Listed below are 8 point defects in crystals that contain sulfur together with their distance to the site's neighbours and substitution energy, as calculated in GPAW at the LDA level.

\begin{tabular}{lrrrr}
\hline
crystal & crystal structure & defect & mean distance to neighbours (Å) & substitution energy (eV) \\
\hline
AgGaS2 & I-42d & Na-doped, cell of 32 atoms & 2.5722 & -1.60 \\
HfSeS & – & Cl-doped, sheet, cell of 27 atoms & 2.6324 & -1.03 \\
Mg3SeS2 & P-3m1 & Te-doped, cell of 24 atoms & 2.7588 & 1.42 \\
Zn2Cd3TeS4 & R3m & Mn-doped, cell of 30 atoms & 2.4981 & 1.45 \\
TiS2 & – & V-doped, sheet, cell of 36 atoms & 2.3335 & 1.56 \\
ZnS & R3m & Cl-doped, cell of 24 atoms & 2.4774 & 1.83 \\
SrLi2GeS4 & I-42m & Bi-doped, +0.8\% biaxial strain in the (001) plane, cell of 32 atoms & 2.5251 & 2.20 \\
ZrSnS4 & Imma & P-doped, cell of 24 atoms & 2.6618 & 2.30 \\
\hline
\end{tabular}

The substitution energy and the distance to the site's neighbours show no obvious connection across these crystals. The largest distance to the site's neighbours in the table belongs to Te-doped Mg3SeS2, at 2.7588 Å, and the smallest to V-doped TiS2, at 2.3335 Å. All defects considered here are neutral. Their energies are given for atoms exchanged with the pure elements.